For 10 crystals of three elements, the mean nearest-neighbour distance, Fermi velocity and density were calculated with PBE in VASP 6.6.1. The results are listed in the table below.

| crystal | mean nearest-neighbour distance (Å) | mean Fermi velocity (×10⁵ m/s) | density (g/cm³) |
|---|---|---|---|
| TiAl2Cu (Imm2) | 2.6640 | 3.25 | 4.54 |
| LiAl2Pd (Heusler) | 2.6432 | 10.72 | 4.89 |
| Mg2AgPd (P4/mmm) | 2.7956 | 9.59 | 6.29 |
| Al2FeRu (P4/mmm) | 2.5387 | 3.49 | 6.85 |
| CdCuSb (half-Heusler) | 2.7661 | 8.48 | 7.59 |
| MnFe2Co (Pmmm) | 2.4516 | 2.63 | 8.23 |
| HfAlC2 (R-3m) | 2.2334 | 4.57 | 8.41 |
| CoCu2Ru (Heusler) | 2.5294 | 2.53 | 9.57 |
| TaRuN2 (P3m1) | 1.9864 | 5.39 | 10.18 |
| HfNbN2 (R-3m) | 2.2295 | 8.22 | 11.06 |

Sorted by density, the crystals fall roughly into the reverse order by mean nearest-neighbour distance. A higher density usually comes with a smaller mean nearest-neighbour distance. Compare Mg2AgPd (density 6.29 g/cm³, mean nearest-neighbour distance 2.7956 Å) with TiAl2Cu (density 4.54 g/cm³, mean nearest-neighbour distance 2.6640 Å). The density is higher for Mg2AgPd, but the mean nearest-neighbour distance is larger, contrary to the tendency. Of the crystals listed, HfNbN2 has the highest density, 11.06 g/cm³, and TiAl2Cu has the lowest, 4.54 g/cm³.